All values in this table were calculated with PBE, using VASP 6.6.1. It covers the mean nearest-neighbour distance, density of states near the Fermi level and work function of 9 films with (001) faces.

| crystal | crystal structure | film | mean nearest-neighbour distance (Å) | DOS within 0.2 eV of the Fermi level (states/eV per atom) | work function (eV) |
|---|---|---|---|---|---|
| ScSb(001) | rock salt | 8.8 Å | 2.89 | 0.189 | 4.15 |
| Ti2Nb5(001) | – | 12 Å, Ti at the surface | 2.81 | 1.309 | 3.30 |
| Pt2Ir(001) | Immm | 12.5 Å | 2.70 | 1.848 | 5.39 |
| W2Mo(001) | – | 14 Å, W at the surface | 2.68 | 0.797 | 4.16 |
| Al3InCu(001) | – | 12 Å, In at the surface | 2.67 | 0.461 | 3.95 |
| TiAlSi(001) | – | 7 Å, Al at the surface | 2.55 | 0.840 | 4.44 |
| AlPd(001) | P2_13 | 4.9 Å | 2.54 | 0.535 | 4.57 |
| Fe(001) | bcc | 11.3 Å | 2.45 | 1.184 | 3.90 |
| NiSbS(001) | P2_13 | 11.9 Å | 2.39 | 0.477 | 4.65 |

Pt2Ir(001) came out with the highest density of states near the Fermi level, 1.848 states/eV per atom. At the other end, ScSb(001) gave 0.189 states/eV per atom. The data showed no consistent trend between the mean nearest-neighbour distance and the density of states near the Fermi level.